Below are 10 crystals that contain gallium with their minimum direct gaps. The values come from SCAN calculations in GPAW 26.7.0. Structural relaxation had been carried out beforehand with PBE. The mean atomic mass is fixed by the formula and is not an output of the calculations. Whether each of these crystals can be made is not something such calculations reveal, and some are known only on paper.

\begin{tabular}{lrrr}
\hline
crystal & structure & mean atomic mass (u) & minimum direct gap (eV) \\
\hline
Al5GaN6 & P31m & 24 & 4.2 \\
AlGa2InO6 & Cm & 38 & 2.7 \\
Sc2GaN3 & P-3m1 & 34 & 2.5 \\
Ga2CdO4 & spinel & 45 & 2.0 \\
ScGaN2 & C2/m & 36 & 1.9 \\
Ga2AsP & R3m & 61 & 1.1 \\
AlGa2As3 & Imm2 & 65 & 1.0 \\
Ga3AlAs4 & Cm & 67 & 0.7 \\
GaInAsP & Pmm2 & 73 & 0.4 \\
AlGa2SbAs2 & I-4m2 & 73 & 0.3 \\
\hline
\end{tabular}

Where the minimum direct gap is larger, the mean atomic mass is mostly lower. Compare AlGa2InO6 with Sc2GaN3: the minimum direct gap is 2.7 eV and 2.5 eV respectively, so AlGa2InO6 has the larger minimum direct gap, yet its mean atomic mass is higher (38 u against 34 u). The extremes of minimum direct gap are Al5GaN6 with 4.2 eV and AlGa2SbAs2 with 0.3 eV.